Crystals that contain mercury: longitudinal speed of sound, Young's modulus, bulk modulus and mean nearest-neighbour distance

Here are 8 crystals that contain mercury with their longitudinal speed of sound, Young's modulus, bulk modulus and mean nearest-neighbour distance. The values come from LDA calculations run in the unnamed code.

```
crystal          structure  longitudinal speed of sound (km/s)  Young's modulus (GPa)  bulk modulus (GPa)  mean nearest-neighbour distance (Å)
HgTe           zinc blende                                 2.9                  40.36                  47                                 2.79
Hg6TeSe3S2            P3m1                                 3.1                  40.06                  57                                 2.58
ZnHg2Te3              Imm2                                 3.1                  48.10                  50                                 2.66
Hg3TeS2             I4/mmm                                 3.3                  66.75                  77                                 2.65
Mg2ZnCd2HgTe6           C2                                 3.4                  41.04                  45                                 2.70
Mg2HgSeS2               Cm                                 4.2                  46.14                  59                                 2.45
Zn2HgSeS2               Cm                                 4.3                  73.29                  75                                 2.34
NiCu2Hg             P4/mmm                                 4.6                 170.99                 178                                 2.60
```

Of all the crystals listed, NiCu2Hg has the highest Young's modulus and Hg6TeSe3S2 the lowest Young's modulus: 170.99 GPa and 40.06 GPa, respectively. Crystals with a higher Young's modulus mostly have a higher bulk modulus as well, though not in every case.

Mg2ZnCd2HgTe6 doesn't fit that tendency. Its Young's modulus is higher than that of Hg6TeSe3S2 (41.04 GPa against 40.06 GPa), yet its bulk modulus is lower (45 GPa against 57 GPa). Taking the 5 crystals that contain tellurium as one group, their mean Young's modulus is 47.26 GPa, while the other crystals average 96.81 GPa.